### Maximum zone-centre phonon frequency without LO shift, mean nearest-neighbour distance and minimum optical phonon frequency across a set of crystals that contain niobium

We start from 9 crystals that contain niobium. For each of them the table gives the maximum zone-centre phonon frequency without LO shift, mean nearest-neighbour distance and minimum optical phonon frequency, calculated at the PBEsol level with the unnamed code.

| crystal | max. phonon at Γ, no LO shift (cm⁻¹) | mean nearest-neighbour distance (Å) | min. optical phonon at Γ (cm⁻¹) |
|---|---|---|---|
| BaNb6O16 (Amm2) | 851.0 | 1.98 | -204.65 |
| Li2TaNbO6 (P4/mmm) | 907.2 | 2.12 | -232.10 |
| TiNb2N3 (C2/m) | 616.6 | 2.13 | 57.26 |
| TiTa2NbN4 (I-4m2) | 629.6 | 2.16 | -142.00 |
| Ta2NbN3 (R32) | 582.4 | 2.21 | 220.81 |
| ZrNbN2 (P-6m2) | 654.2 | 2.22 | 167.40 |
| ZrTaNbSi6 (P2) | 398.4 | 2.59 | 109.90 |
| NbVMo2 (P4/mmm) | 283.6 | 2.70 | 192.80 |
| NbW3 (Cu3Au type) | 227.0 | 2.86 | 102.59 |

Compare the maximum zone-centre phonon frequency without LO shift with the mean nearest-neighbour distance: where the first is higher, the second is usually smaller. A counterexample is found in ZrNbN2 and TiNb2N3: 654.2 cm⁻¹ against 616.6 cm⁻¹ in maximum zone-centre phonon frequency without LO shift, so ZrNbN2 has the higher maximum zone-centre phonon frequency without LO shift, but 2.22 Å against 2.13 Å in mean nearest-neighbour distance, so its mean nearest-neighbour distance is larger. The mean nearest-neighbour distance is largest for NbW3, at 2.86 Å, and smallest for BaNb6O16, at 1.98 Å. Look for negative entries in the phonon table. By convention these are imaginary frequencies, and an imaginary frequency tells us that the structure is not stable as given. Not all of these crystals need be possible to make. The calculations do not settle that question, and some entries exist only on paper.